For 12 sheets that contain antimony, the layer spacing, energy above the bulk and mean nearest-neighbour distance were calculated with PET-OMat-S+D3(BJ), using UPET, and are collected in the table that follows.

```
crystal	form	layer spacing (Å)	energy above the bulk (J/m²)	mean nearest-neighbour distance (Å)
TiZnSb2	2 layers	6.69	0.63	2.6465
ScSb3Te2Se4	2 layers	9.70	0.47	2.8047
SnSb2Te2Se2	2 layers	13.44	0.47	2.9265
BiSbS2I2	2 layers	8.43	0.45	2.7639
In2BiSbTe6	2 layers	9.75	0.44	2.9717
BiSb3Te4Se2	2 layers	9.93	0.40	2.9792
BiSb3Te3Se3	2 layers	9.81	0.40	2.9194
GaSb3Te2SeS3	2 layers	9.17	0.39	2.6696
Sb6Te8S	2 layers	10.01	0.39	2.9832
Sb2Te3	3 layers	10.08	0.38	3.0265
Bi2Sb2Te3Se3	2 layers	9.88	0.37	2.9009
BiSbS3	3 layers	9.17	0.32	2.7328
```

The layer spacing ranges from 6.69 Å for TiZnSb2 to 13.44 Å for SnSb2Te2Se2. On the whole, crystals with a larger layer spacing also have a larger mean nearest-neighbour distance. One exception is SnSb2Te2Se2. Its layer spacing of 13.44 Å exceeds the 9.93 Å of BiSb3Te4Se2, while its mean nearest-neighbour distance, at 2.9265 Å, is smaller than that of BiSb3Te4Se2, at 2.9792 Å. Consider, too, Bi2Sb2Te3Se3 and In2BiSbTe6. Here Bi2Sb2Te3Se3 has the larger layer spacing, 9.88 Å against 9.75 Å, while its mean nearest-neighbour distance of 2.9009 Å is smaller than that of In2BiSbTe6 (2.9717 Å). The 9 crystals that contain tellurium have a mean layer spacing of 10.20 Å, the others one of 8.10 Å.